The table below lists the density, volume per atom and lattice parameter b of 6 crystals of space group Amm2. All values were calculated with mBEEF in VASP.

| crystal | density (g/cm³) | volume per atom (Å³) | b (Å) |
|---|---|---|---|
| Zr2TiMoN2 | 7.1 | 13.901 | 7.611 |
| PtRu2W | 17.1 | 14.146 | 7.699 |
| Zr2TiNbN2 | 6.8 | 14.323 | 7.643 |
| Zr2TiTaN2 | 8.5 | 14.246 | 7.679 |
| Zr2HfTiN2 | 8.2 | 14.770 | 7.649 |
| Hf3Nb3B4 | 10.8 | 13.244 | 8.929 |

Among the crystals in the table, Hf3Nb3B4 has the largest lattice parameter b, at 8.929 Å, and Zr2TiMoN2 has the smallest lattice parameter b, at 7.611 Å. The lattice parameter b and the density vary largely in the same direction: a larger lattice parameter b usually coincides with a higher density. A counterexample is provided by Zr2TiNbN2 and Zr2TiMoN2. With a lattice parameter b of 7.643 Å, Zr2TiNbN2 exceeds the 7.611 Å of Zr2TiMoN2 in this respect, yet its density is lower: 6.8 g/cm³, as opposed to 7.1 g/cm³ for Zr2TiMoN2. PtRu2W and Zr2TiTaN2 have nearly the same lattice parameter b, 7.699 Å and 7.679 Å, yet their densities differ clearly, at 17.1 g/cm³ and 8.5 g/cm³.